# Minimum optical phonon frequency and shear modulus across crystals that contain magnesium

Here is a table of 10 crystals that contain magnesium with their minimum optical phonon frequency and shear modulus, all calculated with r2SCAN in VASP.

\begin{tabular}{lrr}
\hline
crystal & min. optical phonon at Γ (cm⁻¹) & shear modulus (GPa) \\
\hline
MgH2 (Pnma) & 130 & 28 \\
Mg2SnO4 (spinel) & 156 & 74 \\
KMg4As2P (P4/mmm) & 44 & 13 \\
Mg2SiO4 (spinel) & 213 & 132 \\
Mg4GeSn (P4/mmm) & 96 & 41 \\
Mg2SeS (P3m1) & 76 & 19 \\
CsMg4As2P (P4/mmm) & 44 & 22 \\
YbMg2Sb2 (P-3m1) & 82 & 32 \\
LaMg3 (Fm-3m) & 170 & 29 \\
MgCd3Se2S2 (R3m) & 29 & 17 \\
\hline
\end{tabular}

The shear modulus and the minimum optical phonon frequency broadly move together here. A higher shear modulus usually means a higher minimum optical phonon frequency, though not in every case. Mg4GeSn and LaMg3 are a case where the trend breaks. Although Mg4GeSn has the higher shear modulus, at 41 GPa versus 29 GPa, its minimum optical phonon frequency is lower, at 96 cm⁻¹ versus 170 cm⁻¹. Likewise, YbMg2Sb2 has a higher shear modulus than MgH2 (32 GPa and 28 GPa), while the minimum optical phonon frequency of YbMg2Sb2, 82 cm⁻¹, is lower than the 130 cm⁻¹ found for MgH2.